Below are 14 tellurium-doped crystals that contain oxygen. We calculated their substitution energy, gap between filled and empty levels and change in volume per atom with PBEsol, using the unnamed code.

| crystal | crystal structure | defect | substitution energy (eV) | gap between filled and empty levels (eV) | change in volume (%) |
|---|---|---|---|---|---|
| HfO2 | P4_2/nmc | Te-doped, cell of 48 atoms | 8.220 | 3.5 | 0.762 |
| K3NaSe2O8 | P-3m1 | Te-doped, cell of 42 atoms | 0.423 | 3.3 | 1.742 |
| ZrO2 | P4_2/nmc | Te-doped, cell of 24 atoms | 8.048 | 3.2 | 2.197 |
| SnO2 | Pa-3 | Te-doped, cell of 24 atoms | 2.549 | 1.6 | 2.226 |
| GeO2 | rutile | Te-doped, cell of 24 atoms | 4.105 | 0.6 | 6.837 |
| ThSeO | P4/nmm | Te-doped, cell of 24 atoms | 1.191 | 0.5 | 1.857 |
| Bi2SeO2 | I4/mmm | Te-doped, cell of 25 atoms | 0.507 | 0.3 | 1.913 |
| SrTiO3 | I4/mcm | Te-doped, cell of 40 atoms | 8.020 | 0.2 | 3.052 |
| In2Si2O7 | C2/m | Te-doped, cell of 55 atoms | 4.047 | 0.0 | 1.119 |
| SbO2 | C2/c | Te-doped, cell of 36 atoms | 2.274 | 0.0 | 1.525 |
| ZnO | wurtzite | Te-doped, cell of 36 atoms | 4.067 | 0.0 | 3.366 |
| Cs6Cl4O | R-3c | Te-doped, cell of 44 atoms | 3.049 | 0.0 | 1.934 |
| Sr2CrClO4 | Pbcm | Te-doped, cell of 32 atoms | 2.783 | 0.0 | 1.026 |
| Cu2O | Pn-3m | Te-doped, cell of 24 atoms | 0.875 | 0.0 | 4.840 |

Of all crystals in the table, Te-doped HfO2 has the highest substitution energy (8.220 eV). Te-doped K3NaSe2O8 has the lowest substitution energy (0.423 eV). The substitution energy does not tell you much about the gap between filled and empty levels here. We see no clear trend.

Each defect is neutral. Its energy counts atoms that are exchanged with the pure elements.